The elastic constant C12 and density given below for 10 crystals that contain zirconium come from calculations with HSE06 in the unnamed plane-wave code. Unlike the other columns, the mean atomic mass comes straight from the chemical formula and was not calculated.

| crystal | structure | C12 (GPa) | density (g/cm³) | mean atomic mass (u) |
|---|---|---|---|---|
| ZrNiGe2 | P4/nmm | 58.76 | 7.6 | 74 |
| Zr3Al3Cu2Pt | P-62m | 80.68 | 7.4 | 75 |
| ZrNiGe | half-Heusler | 92.69 | 7.4 | 74 |
| ZrC | rock salt | 109.10 | 6.6 | 52 |
| Zr3HfCN3 | Pm-3m | 122.26 | 8.7 | 63 |
| ZrCo2Si2 | I4/mmm | 129.46 | 6.7 | 53 |
| Zr3C2N | I4/mmm | 132.03 | 6.9 | 52 |
| Zr2N2O | I4/mmm | 134.55 | 4.3 | 45 |
| ZrV2 | cubic Laves | 161.88 | 6.6 | 64 |
| ZrCuN2 | P3m1 | 212.39 | 6.3 | 46 |

The highest elastic constant C12 in the table belongs to ZrCuN2, at 212.39 GPa, while ZrNiGe2 has the lowest, at 58.76 GPa. There is a general tendency for the elastic constant C12 to be lower where the density is higher. Zr3HfCN3 and Zr3Al3Cu2Pt go against this tendency: with a density of 8.7 g/cm³, Zr3HfCN3 exceeds Zr3Al3Cu2Pt (7.4 g/cm³) in this respect, yet its elastic constant C12, 122.26 GPa, is higher than that of Zr3Al3Cu2Pt, 80.68 GPa. Zr3C2N likewise breaks the pattern when set beside ZrC. With 6.9 g/cm³, its density is higher than the 6.6 g/cm³ of ZrC, but its elastic constant C12 (132.03 GPa) is higher than that of ZrC (109.10 GPa). The mean elastic constant C12 is 150.31 GPa among the 4 crystals that contain nitrogen and 105.43 GPa among those that do not.